Crystals that contain hydrogen: formation energy and effective hole mass

In the table below, 9 crystals that contain hydrogen are listed together with their formation energy and effective hole mass, which were calculated with r2SCAN+rVV10 using the unnamed code.

```
crystal                formation energy (eV/atom)  hole mass (mₑ)
H8C16S3 (P2_12_12_1)                       0.0343             4.3
RbKAl2H8 (Cmmm)                           -0.2554             0.9
MgCdH4O4 (C2/m)                           -1.5333             1.2
PTeH2C8F3 (P-1)                           -0.2572             1.4
H5SeC9ClO (P-1)                           -0.1148             5.7
ZnPb2H6 (P2_1/c)                           0.3288             0.4
TaNbH2O6 (R-3)                            -2.1558             0.8
PbHCl2 (P2_1/c)                           -0.6959             1.2
H8Se3C16 (P2_12_12_1)                      0.1139             3.6
```

No clear relation between the effective hole mass and the formation energy is seen in this table. The lowest formation energy is obtained for TaNbH2O6, with -2.1558 eV/atom, and the highest for ZnPb2H6, with 0.3288 eV/atom.